We calculated the band gap and mean nearest-neighbour distance of 6 films with (110) faces with r2SCAN, using VASP. The results are collected in the table.

| crystal | crystal structure | film | band gap (eV) | mean nearest-neighbour distance (Å) |
|---|---|---|---|---|
| ThS(110) | rock salt | 10.0 Å | 0.0 | 2.83 |
| TaNbRu2(110) | P4/mmm | 10.7 Å | 0.0 | 2.65 |
| Al2CoNi(110) | P4/mmm | 6.0 Å | 0.0 | 2.42 |
| Al3NiCuPt(110) | P4mm | 8.4 Å | 0.0 | 2.50 |
| AlCuRu(110) | half-Heusler | 7.9 Å | 0.0 | 2.43 |
| Mg3BN3(110) | P4/mmm | 8.7 Å | 0.9 | 1.74 |

On the whole, the band gap tended to be smaller where the mean nearest-neighbour distance was larger. The largest mean nearest-neighbour distance in the table was found for ThS(110), at 2.83 Å. The smallest mean nearest-neighbour distance was that of Mg3BN3(110), at 1.74 Å.